Crystals that contain titanium: Poisson's ratio, elastic constant C33 and volume per atom

Listed below are the Poisson's ratio, elastic constant C33 and volume per atom of 12 crystals that contain titanium, as calculated with MACE-MPA-0 in MACE.

```
crystal      structure  Poisson's ratio  C33 (GPa)  volume per atom (Å³)
Ti2ZnAg         P4/mmm           0.3355      158.3                16.492
HfTi2N3          P-3m1           0.2540      422.1                10.324
ZrTi2NbN4          R3m           0.2954      380.7                10.574
BaTiAl2O6          R-3           0.3174      164.2                13.965
TiAl3           I4/mmm           0.2221      245.6                15.573
HfTi2Pb3O9        P4mm           0.3565       49.7                14.417
Ti2MnZnO6           R3           0.3527      253.7                11.068
Ti3Ni3Si2Ge      P-62m           0.2937      218.7                13.523
Ba2TiPbO6       P4/mmm           0.2657      225.0                14.754
TiVGe2          P4/mmm           0.3352      301.7                16.197
Ti2CrN3          P-3m1           0.2706      372.8                 9.100
Ti4VN5            R-3m           0.2513      386.6                 9.341
```

The highest elastic constant C33 in the table belongs to HfTi2N3, at 422.1 GPa, and the lowest to HfTi2Pb3O9, at 49.7 GPa. Across the table, a lower elastic constant C33 is mostly found in crystals whose volume per atom is larger. Against this tendency, TiVGe2 has a larger volume per atom than BaTiAl2O6 (16.197 Å³ against 13.965 Å³) but a higher elastic constant C33 (301.7 GPa against 164.2 GPa).